### Calculated longitudinal speed of sound and transverse speed of sound of crystals that contain nickel

We calculated the longitudinal speed of sound and transverse speed of sound of 9 crystals that contain nickel at the PET-OMat-S level with UPET. The values are listed in the table below. Unlike the other columns, the mean atomic mass is obtained from the formula alone and not from the calculations.

| crystal | structure | longitudinal speed of sound (km/s) | mean atomic mass (u) | transverse speed of sound (km/s) |
|---|---|---|---|---|
| MnFeNiPt5 | Immm | 4.203 | 143.1 | 2.340 |
| NiAuSb2 | P-3m1 | 3.646 | 124.8 | 1.727 |
| CdNi2Ag2Ge | P-6m2 | 4.064 | 86.4 | 1.829 |
| MnIn2Ni | P4/mmm | 3.755 | 85.8 | 1.998 |
| Al6Ni2PtRh3 | P4mm | 5.743 | 65.3 | 2.922 |
| Al4NiRhRu2 | Pmm2 | 6.648 | 59.0 | 3.814 |
| MnFe4Co6Ni5 | Fmmm | 5.370 | 57.8 | 2.941 |
| Fe6Co5Ni | Cmmm | 5.483 | 57.4 | 2.660 |
| NaNiO2 | C2/m | 6.416 | 28.4 | 3.860 |

On the whole, the transverse speed of sound tends to be higher where the longitudinal speed of sound is higher. A comparison of CdNi2Ag2Ge and MnIn2Ni runs against this tendency. CdNi2Ag2Ge has the higher longitudinal speed of sound of the two (4.064 km/s against 3.755 km/s), while its transverse speed of sound (1.829 km/s) is lower than that of MnIn2Ni (1.998 km/s). Across the table, the longitudinal speed of sound is highest for Al4NiRhRu2 (6.648 km/s) and lowest for NiAuSb2 (3.646 km/s).